The table lists the density and mean nearest-neighbour distance of 20 crystals of two elements, calculated with MS1 in VASP 6.6.1. The mean atomic mass is not a calculated result. It follows from the formula.

| crystal | structure | density (g/cm³) | mean atomic mass (u) | mean nearest-neighbour distance (Å) |
|---|---|---|---|---|
| GeO2 | rutile | 6.2 | 34.88 | 1.88 |
| RuO2 | rutile | 7.0 | 44.36 | 1.94 |
| Hf3B2 | P4/mbm | 12.9 | 111.42 | 2.26 |
| Hf3C2 | P4/mbm | 13.9 | 111.90 | 2.36 |
| MoP2 | C2/m | 6.0 | 52.63 | 2.38 |
| FeNi | P4/mmm | 8.7 | 57.27 | 2.49 |
| Pd3Ge | I4/mcm | 11.2 | 97.97 | 2.53 |
| Al2Ru | Fddd | 6.2 | 51.68 | 2.57 |
| AlPd | CsCl type | 7.8 | 66.70 | 2.64 |
| GaPd | CsCl type | 10.2 | 88.07 | 2.65 |
| InAs | zinc blende | 5.5 | 94.87 | 2.66 |
| PtRh2 | Immm | 15.9 | 133.63 | 2.69 |
| ZrAs | R3m | 6.8 | 83.07 | 2.70 |
| Al5W | R-3c | 5.8 | 53.12 | 2.72 |
| TaRh3 | Cu3Au type | 14.2 | 122.42 | 2.72 |
| NbRh3 | Cu3Au type | 11.6 | 100.41 | 2.73 |
| BaSi2 | CdI2 type | 4.2 | 64.50 | 2.74 |
| ZrAs | NiAs type | 6.6 | 83.07 | 2.75 |
| In2Ru | Fddd | 10.1 | 110.24 | 2.78 |
| CdPd | CsCl type | 10.8 | 109.41 | 2.80 |

In most cases, the density is higher where the mean atomic mass is higher. Compare InAs and RuO2: mean atomic mass 94.87 u against 44.36 u, density 5.5 g/cm³ against 7.0 g/cm³. Despite the higher mean atomic mass, InAs has the lower density. Volume per atom 28.84 Å³ for InAs, 10.53 Å³ for RuO2. This difference accounts for the lower density of InAs, whose atoms are heavier.